Using the unnamed code at the PBEsol level, I obtained the density of states near the Fermi level and Fermi velocity for 14 elemental crystals, as tabulated below.

```
crystal        DOS within 0.2 eV of the Fermi level (states/eV per atom)  mean Fermi velocity (×10⁵ m/s)
Pd (I4/mmm)                                                          1.5                             4.2
Ru (bcc)                                                             1.9                             3.8
Nb (Fddd)                                                            1.1                             5.8
Mo (fcc)                                                             1.2                             5.6
Al (P6_3/mmc)                                                        0.4                            13.0
Ga (Cmce)                                                            0.2                             7.9
In (Cmce)                                                            0.3                             7.1
In (fcc)                                                             0.5                            14.3
Sb (fcc)                                                             0.7                            14.1
Fe (fcc)                                                             1.6                             3.8
Sn (fcc)                                                             0.5                            15.0
Mo (Fddd)                                                            0.7                             5.2
Th (fcc)                                                             1.3                             6.8
Ag (bcc)                                                             0.3                            13.7
```

As a rule, though not without exceptions, the crystals with a higher Fermi velocity are those whose density of states near the Fermi level is lower. An exception: Sn has a higher Fermi velocity than Ga (15.0 ×10⁵ m/s against 7.9 ×10⁵ m/s), yet its density of states near the Fermi level of 0.5 states/eV per atom is higher than the 0.2 states/eV per atom of Ga. Ru shows the highest density of states near the Fermi level in the table, 1.9 states/eV per atom, while Ga shows the lowest, 0.2 states/eV per atom.